### Densities of states at the Fermi level computed for crystals of two elements

For 20 crystals of two elements, densities of states at the Fermi level were calculated with PBEsol using FLEUR. The results are given below. Structures used in these calculations had been relaxed with LDA. The mean atomic mass is not a calculated result. It follows directly from the chemical formula.

```
crystal          DOS at the Fermi level (states/eV per atom)  mean atomic mass (u)
Pd3Ir (P-6m2)                                           1.75                   128
NiPt (WC type)                                          1.72                   127
Rh3Ir (P-6m2)                                           1.27                   125
VO (rock salt)                                          1.08                    33
VSi (rock salt)                                         0.95                    40
NiAg (WC type)                                          0.89                    83
PtMo3 (Pm-3n)                                           0.87                   121
VN (rock salt)                                          0.82                    32
CdNi (WC type)                                          0.77                    86
NiCu (WC type)                                          0.74                    61
ZnNi (WC type)                                          0.71                    62
AgMo3 (Pm-3n)                                           0.68                    99
VC (rock salt)                                          0.53                    31
Ta2Si (I4/mcm)                                          0.51                   130
AgPd (WC type)                                          0.45                   107
AlMo3 (Pm-3n)                                           0.43                    79
AgSe (C2/c)                                             0.42                    93
Mo3Ge (Pm-3n)                                           0.41                    90
AgAu (WC type)                                          0.30                   152
VB (rock salt)                                          0.26                    31
```

The values of density of states at the Fermi level and mean atomic mass in the table are not related in a clear way.